We worked through 15 crystals of space group Pmm2 that contain oxygen in VASP 6.6.1, computing the mean nearest-neighbour distance, effective electron mass and band gap of each with PBEsol, and the results went into the table below.

```
crystal         mean nearest-neighbour distance (Å)  electron mass (mₑ)  band gap (eV)
Hf3Si2Ge2SnO16                                 1.87                 0.4          1.743
ZrTiGe2O6                                      1.95                 0.4          1.476
Hf3GeO8                                        1.95                 0.4          2.075
ZrTi2SnO8                                      1.97                 0.9          2.336
ZrHfSn2O8                                      1.98                 0.9          2.892
KTi2BiO6                                       1.99                 1.2          2.574
Zr2GeSnO8                                      2.00                 0.3          0.957
ScHf2AuO6                                      2.01                 0.4          1.420
Ca2TiSnO6                                      2.01                 1.8          2.788
Ca2HfSnO6                                      2.07                 0.4          3.218
LaNbPb2O6                                      2.08                 0.4          1.789
NbPb2BiO6                                      2.08                 0.5          1.378
Ca2ZrSnO6                                      2.09                 0.4          2.647
Ba3ZrTi2O9                                     2.11                 0.7          2.153
Ca2Zn2SO3                                      2.20                 0.3          1.230
```

Put side by side, effective electron mass and mean nearest-neighbour distance showed no clear relation for these crystals. The largest mean nearest-neighbour distance in the table belonged to Ca2Zn2SO3 (2.20 Å), and the smallest mean nearest-neighbour distance belonged to Hf3Si2Ge2SnO16 (1.87 Å).